Crystals that contain antimony, calculated minimum optical phonon frequency, formation energy and mean nearest-neighbour distance

For 10 crystals that contain antimony, the minimum optical phonon frequency, formation energy and mean nearest-neighbour distance were calculated with PET-OMAD-S using UPET. The results are given below.

```
crystal,structure,min. optical phonon at Γ (cm⁻¹),formation energy (eV/atom),mean nearest-neighbour distance (Å)
Al6SbAsP4,C222,83.8,-0.440,2.41
Li2MgSb,P4/mmm,125.8,-0.433,2.99
Tl2BiSbS4,C2/m,37.8,-0.386,2.86
V6SbN2,P312,-116.2,-0.371,2.06
Al4SbAs3,P-43m,76.5,-0.331,2.50
AlIn2Sb3,P3m1,35.7,-0.077,2.74
In3Ag3AuSb,Pmm2,-32.8,-0.011,2.87
B3SbAsP,Imm2,130.2,0.045,2.06
MgGeSbP,R3m,50.2,0.086,2.52
CdSiSbP,R3m,18.0,0.216,2.46
```

The formation energy and the minimum optical phonon frequency show no clear relation in this table. In the table of phonon frequencies, a negative value represents an imaginary frequency, which indicates that the structure is not stable in this form.